Calculated change in volume per atom, distance to the site's neighbours and substitution energy for phosphorus-doped crystals that contain carbon

Below you'll find 20 phosphorus-doped crystals that contain carbon with their change in volume per atom, distance to the site's neighbours and substitution energy. These are calculated values. The method was PET-OMat-S, run in UPET 0.3.1.

| crystal | crystal structure | defect | change in volume (%) | mean distance to neighbours (Å) | substitution energy (eV) |
|---|---|---|---|---|---|
| GeSn6C5 | P3m1 | P-doped, cell of 36 atoms | −1.8 | 1.781 | −0.85 |
| Si4Ge3C | P-43m | P-doped, cell of 32 atoms | −1.0 | 2.334 | −0.48 |
| SiC | Pmma | P-doped, cell of 32 atoms | −0.7 | 1.827 | 1.52 |
| Si5GeC4 | Cm | P-doped, cell of 30 atoms | −0.4 | 1.854 | 1.49 |
| MgC2 | I4/mmm | P-doped, cell of 24 atoms | 1.0 | 1.594 | 1.29 |
| HfTa3C4 | R-3m | P-doped, +3% biaxial strain in the (111) plane, cell of 32 atoms | 1.6 | 2.454 | 1.17 |
| WSiC2 | P6_3mc | P-doped, cell of 32 atoms | 2.8 | 2.353 | −0.54 |
| Hf3Al2WC2 | P3m1 | P-doped, cell of 32 atoms | 2.9 | 2.394 | 0.83 |
| MoSiC2 | P6_3mc | P-doped, cell of 32 atoms | 2.9 | 2.345 | −0.86 |
| HfTaC2 | P4/mmm | P-doped, cell of 32 atoms | 2.9 | 2.445 | 1.31 |
| TaWSi2C4 | P3m1 | P-doped, cell of 32 atoms | 2.9 | 2.294 | −0.29 |
| Al6C3N2 | R-3m | P-doped, cell of 44 atoms | 3.0 | 2.209 | 0.75 |
| Si2Ge2SnC | Cm | P-doped, cell of 36 atoms | 3.0 | 2.451 | −2.39 |
| TaC | rock salt | P-doped, cell of 32 atoms | 3.1 | 2.440 | 1.71 |
| TiTaC2 | R-3m | P-doped, cell of 28 atoms | 3.3 | 2.380 | 1.44 |
| W2MoC3 | P-6m2 | P-doped, cell of 24 atoms | 3.4 | 2.326 | 1.40 |
| Si3Sn2C5 | P3m1 | P-doped, cell of 30 atoms | 3.5 | 2.255 | 0.05 |
| Ge3C | P-4m2 | P-doped, cell of 32 atoms | 3.6 | 2.401 | −1.38 |
| Hf2Mo2CN | Cmmm | P-doped, cell of 24 atoms | 4.5 | 2.379 | 2.86 |
| Al4C3 | R-3m | P-doped, cell of 28 atoms | 5.0 | 2.282 | 1.13 |

Substitution energy and change in volume per atom don't seem to be related here in any clear way. P-doped GeSn6C5 has a substitution energy of −0.85 eV and P-doped MoSiC2 one of −0.86 eV, nearly the same. The change in volume per atom is −1.8 % for P-doped GeSn6C5 but 2.9 % for P-doped MoSiC2. The substitution energy of P-doped Hf2Mo2CN is the highest here, 2.86 eV. The substitution energy of P-doped Si2Ge2SnC is the lowest, −2.39 eV. The 3 crystals that contain tin have a mean substitution energy of −1.06 eV. The others average 0.79 eV. The defect energies refer to exchange of atoms with the pure elements. The defects themselves are neutral.